What follows is a table of 9 crystals that contain oxygen, each given with its mean nearest-neighbour distance, density and band gap. None of these figures was measured: they come from calculations with PBEsol+U, carried out in VASP.

| crystal | structure | mean nearest-neighbour distance (Å) | density (g/cm³) | band gap (eV) |
|---|---|---|---|---|
| Ba2ZnTeO6 | Fm-3m | 2.15 | 7.10 | 0.8 |
| WO3 | P4/nmm | 1.83 | 6.90 | 0.4 |
| FeO | R-3m | 2.12 | 6.30 | 0.0 |
| MnGeO3 | R3c | 1.93 | 5.76 | 0.7 |
| LaCuO2 | R-3m | 1.94 | 5.53 | 3.1 |
| MgZnCdO3 | Cm | 1.97 | 5.46 | 1.1 |
| ZrTi3O8 | P-42m | 1.93 | 4.97 | 2.8 |
| SnO2 | Fd-3m | 1.91 | 2.90 | 1.6 |
| SiO2 | Fd-3m | 1.61 | 1.94 | 5.5 |

Where the density is higher, the band gap is generally smaller. The trend fails for Ba2ZnTeO6 against FeO: Ba2ZnTeO6 leads in density (7.10 g/cm³ against 6.30 g/cm³), but its band gap is larger (0.8 eV against 0.0 eV). A further departure from the trend concerns LaCuO2 and SnO2. Although the density of LaCuO2 is higher, at 5.53 g/cm³ compared with 2.90 g/cm³, its band gap is larger, with 3.1 eV against 1.6 eV for SnO2. The spread in density is bounded by SiO2, at 1.94 g/cm³, and Ba2ZnTeO6, at 7.10 g/cm³.